Below are the net spin moment per atom and band gap on the k-point mesh of 17 crystals of space group P-1 that contain oxygen. The calculations used r2SCAN as implemented in VASP. All structures had been relaxed beforehand with PBE+U. A gap below 0.1 eV counts as zero. Unlike the other columns, the mean atomic mass is fixed by the formula alone.

| crystal | mean atomic mass (u) | net moment per atom (μB) | gap on the k-point mesh (eV) |
|---|---|---|---|
| SrV4O10 | 30.1 | 0.13 | 0.8 |
| Na4Cr6TlO12 | 34.8 | 0.74 | 0.1 |
| V2PbP4O14 | 31.3 | 0.19 | 0.0 |
| Mn3Tl2O7 | 57.1 | 0.75 | 1.3 |
| Sr2FeB6O12 | 23.2 | 0.19 | 1.2 |
| Sr2HfVO6 | 50.1 | 0.00 | 0.4 |
| K2Na2Mn3O6 | 29.6 | 0.00 | 0.3 |
| BaCr2P4O14 | 28.1 | 0.29 | 2.7 |
| V2CuO4 | 32.8 | 0.43 | 0.0 |
| SrV3MnO10 | 30.4 | 0.27 | 0.7 |
| Mn3ReO6 | 44.7 | 0.40 | 0.0 |
| RbCr8O16 | 30.3 | 0.68 | 0.0 |
| RbKCo2O4 | 38.3 | 0.00 | 0.4 |
| CrNi4Ag5O10 | 49.3 | 0.45 | 0.0 |
| Rb2Ni3Ge5O14 | 38.9 | 0.25 | 1.5 |
| Y2FeGe4O12 | 37.7 | 0.21 | 0.5 |
| CrCoBi2O6 | 62.5 | 0.40 | 0.3 |

Sorting the rows by band gap on the k-point mesh leaves the net spin moment per atom without any recognisable pattern.